Computed work function and mean nearest-neighbour distance for films with (010) faces that contain oxygen

Here we report calculated work function and mean nearest-neighbour distance for 12 films with (010) faces that contain oxygen. All values come from PBEsol calculations run in Quantum ESPRESSO 7.5.

| crystal | crystal structure | film | work function (eV) | mean nearest-neighbour distance (Å) |
|---|---|---|---|---|
| Sr2PdO3(010) | Immm | 6.0 Å | 3.597 | 2.17 |
| Ba2CuO3(010) | Immm | 4.1 Å | 2.964 | 2.11 |
| Ca3MnO4(010) | C2/m | 5.0 Å | 2.393 | 2.10 |
| Sr2CuO3(010) | Immm | 3.9 Å | 3.444 | 2.06 |
| HfTiW2O8(010) | Cmmm | 10.3 Å | 4.649 | 1.96 |
| SrFeCuO3(010) | Amm2 | 3.9 Å | 3.950 | 1.93 |
| CdCu2SnO4(010) | C2/m | 8.1 Å | 4.791 | 1.90 |
| RuGeO4(010) | Cmmm | 9.5 Å | 6.177 | 1.89 |
| TiVO4(010) | Cmmm | 9.8 Å | 5.245 | 1.87 |
| LiTaO3(010) | Cmcm | 11.3 Å | 5.368 | 1.87 |
| TiNbO4(010) | Pnc2 | 7.0 Å | 4.604 | 1.86 |
| RuWO5(010) | Amm2 | 7.8 Å | 5.291 | 1.86 |

On the whole, the mean nearest-neighbour distance falls as the work function rises. The trend does not hold for RuGeO4(010) and TiNbO4(010). Although the work function of RuGeO4(010) is larger (6.177 eV versus 4.604 eV), its mean nearest-neighbour distance (1.89 Å) is larger than that of TiNbO4(010) (1.86 Å). RuGeO4(010) has the largest work function in the table, at 6.177 eV, and Ca3MnO4(010) has the smallest work function, at 2.393 eV.